**Mean nearest-neighbour distance and lattice parameter c of crystals with the wurtzite structure**

Listed below are the mean nearest-neighbour distance and lattice parameter c of 11 crystals with the wurtzite structure. All values were obtained from r2SCAN+D3(BJ)-ATM calculations in the unnamed code.

| crystal | mean nearest-neighbour distance (Å) | c (Å) |
|---|---|---|
| BN | 1.558 | 4.2016 |
| MgTe | 2.785 | 7.4214 |
| CdS | 2.534 | 6.7415 |
| InP | 2.546 | 6.8206 |
| InAs | 2.633 | 7.0557 |
| InN | 2.156 | 5.7076 |
| GaAs | 2.442 | 6.5610 |
| HgSe | 2.665 | 7.1229 |
| ZnS | 2.325 | 6.2236 |
| GaP | 2.350 | 6.3155 |
| AlAs | 2.448 | 6.5656 |

In this table, the lattice parameter c increases strictly in the same order as the mean nearest-neighbour distance. Descending the group in the series AlAs 2.448 Å, GaAs 2.442 Å, InAs 2.633 Å does not change the mean nearest-neighbour distance in a consistent direction.